Here we look at 14 crystals that contain cobalt. Their density of states near the Fermi level and density were calculated with PBEsol in VASP and are given in the table. The column with the mean atomic mass needs no calculation, since the formula fixes it.

```
crystal	DOS within 0.2 eV of the Fermi level (states/eV per atom)	density (g/cm³)	mean atomic mass (u)
ZnCo2As (Heusler)	0.47	9.2	64.5
CoNi2PtB4 (Pm)	0.51	10.1	51.8
CdCo2SiO6 (P-3m1)	0.52	6.0	35.4
CaZrCo4Si4 (C2/m)	0.54	5.8	47.9
Co3Ni3Sb2 (P4mm)	0.75	10.1	74.5
Al2Co2Cu (R3m)	0.78	6.3	47.1
FeCo6Pd (Pmm2)	0.93	9.7	64.5
La2CoP2Se (P-6m2)	0.97	4.5	79.6
Co2Cu2Ru (I4/mmm)	0.99	10.0	69.2
TiAl3Co3W (P-4m2)	1.01	7.9	61.2
Co5Ru (Amm2)	1.17	10.1	66.0
CoRu (Cmcm)	1.27	11.4	80.0
CoNi3Pt4 (P4mm)	1.36	16.3	126.9
CoRu2 (Fmmm)	1.59	11.2	87.0
```

Of the crystals in the table, CoNi3Pt4 has the highest density, at 16.3 g/cm³, and La2CoP2Se has the lowest density, at 4.5 g/cm³. Crystals with a higher mean atomic mass mostly have a higher density as well. Not every pair fits. La2CoP2Se has a mean atomic mass of 79.6 u and CoNi2PtB4 one of 51.8 u, so the mean atomic mass of La2CoP2Se is higher, but the density of La2CoP2Se is lower: 4.5 g/cm³, compared with 10.1 g/cm³ for CoNi2PtB4. The comparison between La2CoP2Se and CoNi2PtB4 is settled by volume. With 29.6 Å³ per atom against 8.5 Å³, the atoms of La2CoP2Se are spread out enough that, despite their greater mass, its density ends up lower, since density is the mean atomic mass divided by the volume per atom. Averaged over the 3 crystals that contain nickel, the density is 12.2 g/cm³. For the rest it is 8.4 g/cm³.